For each of 6 crystals that contain arsenic, the table gives the density of states near the Fermi level, volume per atom and formation energy as calculated with LDA in SIESTA.

| crystal | structure | DOS within 0.2 eV of the Fermi level (states/eV per atom) | volume per atom (Å³) | formation energy (eV/atom) |
|---|---|---|---|---|
| Ga3InAsN3 | P3m1 | 0.11 | 14.67 | -0.397 |
| CoAs2 | Pnnm | 0.33 | 14.96 | -0.335 |
| Nb6AlAs | Pm-3 | 1.18 | 16.47 | -0.297 |
| B2AsN | R3m | 0.04 | 9.55 | -0.172 |
| GaAs | rock salt | 0.54 | 18.57 | -0.064 |
| InTlAs2 | P4/mmm | 0.39 | 23.85 | 0.101 |

The values of density of states near the Fermi level span the interval between B2AsN, with 0.04 states/eV per atom, and Nb6AlAs, with 1.18 states/eV per atom. There is a general tendency for a larger volume per atom to be accompanied by a higher density of states near the Fermi level. The tendency does not hold for InTlAs2 and Nb6AlAs. Here the crystal with the larger volume per atom, InTlAs2 (23.85 Å³ against 16.47 Å³), has the lower density of states near the Fermi level (0.39 states/eV per atom against 1.18 states/eV per atom).